## Overview of the calculated density and volume per atom of crystals of space group P6/mmm that contain oxygen

Calculations with PBE, carried out in VASP, provided the density and volume per atom of the 10 crystals of space group P6/mmm that contain oxygen given in the table. The mean atomic mass is not a calculated quantity. It follows directly from the chemical formula.

```json
[
  {"crystal": "Ta2Bi2O", "density (g/cm³)": 8.6, "mean atomic mass (u)": 159, "volume per atom (Å³)": 30.7},
  {"crystal": "Sc2TaO2", "density (g/cm³)": 7.1, "mean atomic mass (u)": 61, "volume per atom (Å³)": 14.2},
  {"crystal": "Li4TaO", "density (g/cm³)": 5.7, "mean atomic mass (u)": 37, "volume per atom (Å³)": 10.9},
  {"crystal": "V3TeO2", "density (g/cm³)": 4.7, "mean atomic mass (u)": 52, "volume per atom (Å³)": 18.5},
  {"crystal": "Al3BiO", "density (g/cm³)": 4.5, "mean atomic mass (u)": 61, "volume per atom (Å³)": 22.6},
  {"crystal": "Be2CoO3", "density (g/cm³)": 2.5, "mean atomic mass (u)": 21, "volume per atom (Å³)": 13.7},
  {"crystal": "Hf2Pd2Se2Br2O3", "density (g/cm³)": 4.4, "mean atomic mass (u)": 85, "volume per atom (Å³)": 31.8},
  {"crystal": "HgO", "density (g/cm³)": 8.5, "mean atomic mass (u)": 108, "volume per atom (Å³)": 21.0},
  {"crystal": "Dy3O2", "density (g/cm³)": 7.7, "mean atomic mass (u)": 104, "volume per atom (Å³)": 22.4},
  {"crystal": "Bi2TeO3", "density (g/cm³)": 8.9, "mean atomic mass (u)": 99, "volume per atom (Å³)": 18.5}
]
```

Where the volume per atom is larger, the mean atomic mass is mostly higher too. Counter to this tendency, the mean atomic mass of Hf2Pd2Se2Br2O3 (85 u) is lower than that of HgO (108 u), even though the volume per atom of Hf2Pd2Se2Br2O3 is larger (31.8 Å³ vs 21.0 Å³). With 31.8 Å³, Hf2Pd2Se2Br2O3 has the largest volume per atom of all crystals in the table, whereas the volume per atom of Li4TaO is smallest, at 10.9 Å³.